In the table below are the density of states near the Fermi level and maximum zone-centre phonon frequency without LO shift of 9 crystals of the CsCl type. These values were not taken from elsewhere but calculated by us with WC in Quantum ESPRESSO.

```json
[
  {"crystal": "AlPt", "DOS within 0.2 eV of the Fermi level (states/eV per atom)": 0.33, "max. phonon at Γ, no LO shift (cm⁻¹)": 219.7},
  {"crystal": "InPd", "DOS within 0.2 eV of the Fermi level (states/eV per atom)": 0.36, "max. phonon at Γ, no LO shift (cm⁻¹)": 146.7},
  {"crystal": "AlNi", "DOS within 0.2 eV of the Fermi level (states/eV per atom)": 0.41, "max. phonon at Γ, no LO shift (cm⁻¹)": 299.9},
  {"crystal": "AlCo", "DOS within 0.2 eV of the Fermi level (states/eV per atom)": 0.42, "max. phonon at Γ, no LO shift (cm⁻¹)": 339.1},
  {"crystal": "NiGe", "DOS within 0.2 eV of the Fermi level (states/eV per atom)": 0.50, "max. phonon at Γ, no LO shift (cm⁻¹)": 145.2},
  {"crystal": "FeCo", "DOS within 0.2 eV of the Fermi level (states/eV per atom)": 0.68, "max. phonon at Γ, no LO shift (cm⁻¹)": 255.1},
  {"crystal": "ScRu", "DOS within 0.2 eV of the Fermi level (states/eV per atom)": 0.92, "max. phonon at Γ, no LO shift (cm⁻¹)": 216.7},
  {"crystal": "YZn", "DOS within 0.2 eV of the Fermi level (states/eV per atom)": 1.16, "max. phonon at Γ, no LO shift (cm⁻¹)": 148.3},
  {"crystal": "CoPt", "DOS within 0.2 eV of the Fermi level (states/eV per atom)": 1.65, "max. phonon at Γ, no LO shift (cm⁻¹)": 205.0}
]
```

Knowing the density of states near the Fermi level of a crystal in this table tells us little about its maximum zone-centre phonon frequency without LO shift.